Below are elastic constant C13, volume per atom and Poisson's ratio for 9 crystals of space group P-3m1. These are calculated values, obtained with PET-OMat-S+D3(BJ) in UPET 0.3.1.

```
crystal   C13 (GPa)  volume per atom (Å³)  Poisson's ratio
BaPb2P2       22.24                29.982            0.383
Hf2Se3S        9.38                23.602            0.207
GaInSe2       11.80                26.995            0.277
Zr3HfSe8      14.14                24.352            0.214
Si2SeS3       17.11                18.949            0.278
HfSnS4        10.76                22.075            0.236
ZrSn3Se8      20.31                25.531            0.298
MoSeS         14.28                18.582            0.249
Sc2SeS2       12.17                26.887            0.377
```

The Poisson's ratio ranges from 0.207 for Hf2Se3S to 0.383 for BaPb2P2. A higher Poisson's ratio tends to go with a higher elastic constant C13. This is a tendency, not a strict rule. An exception: GaInSe2 has a higher Poisson's ratio than Zr3HfSe8 (0.277 against 0.214), yet its elastic constant C13 of 11.80 GPa is lower than the 14.14 GPa of Zr3HfSe8. Sc2SeS2 is another exception. It has the higher Poisson's ratio (0.377 against 0.278 for Si2SeS3), but its elastic constant C13 is lower: 12.17 GPa against 17.11 GPa.